**Computed effective electron mass and formation energy for a set of crystals that contain bismuth**

The following table gives 10 crystals that contain bismuth together with their effective electron mass and formation energy, as obtained from r2SCAN+rVV10 calculations run in the unnamed plane-wave code.

| crystal | structure | electron mass (mₑ) | formation energy (eV/atom) |
|---|---|---|---|
| KHf2BiO6 | I-42m | 0.5 | −2.90 |
| Y3BiSe2O4 | Amm2 | 0.9 | −2.85 |
| Sr2TaBiO6 | Pmm2 | 2.8 | −2.66 |
| LaGa2BiO6 | I-42m | 0.4 | −2.35 |
| SrBiSbO6 | P312 | 0.5 | −1.84 |
| KGe2BiO6 | I-42m | 0.4 | −1.67 |
| KPb2BiO6 | I-42m | 2.3 | −1.18 |
| GeBiSb3Se7 | P3m1 | 0.2 | −0.29 |
| SnBiSbTe4 | R-3m | 0.2 | −0.23 |
| SnBiSbTe4 | C2/m | 0.2 | −0.23 |

Taking the mean effective electron mass of the 4 crystals that contain antimony gives 0.3 mₑ, and the same mean for all the others gives 1.2 mₑ. A higher formation energy and a smaller effective electron mass tend to go together in these crystals, even if not every crystal fits the pattern. Look at KPb2BiO6 and LaGa2BiO6 to see that the rule is not strict: KPb2BiO6 has a higher formation energy (−1.18 eV/atom against −2.35 eV/atom), but a larger effective electron mass (2.3 mₑ against 0.4 mₑ). We see a further exception when Sr2TaBiO6 is compared with KHf2BiO6. Here Sr2TaBiO6 has the higher formation energy, −2.66 eV/atom against −2.90 eV/atom for KHf2BiO6. Its effective electron mass, however, is larger: 2.8 mₑ for Sr2TaBiO6 and 0.5 mₑ for KHf2BiO6.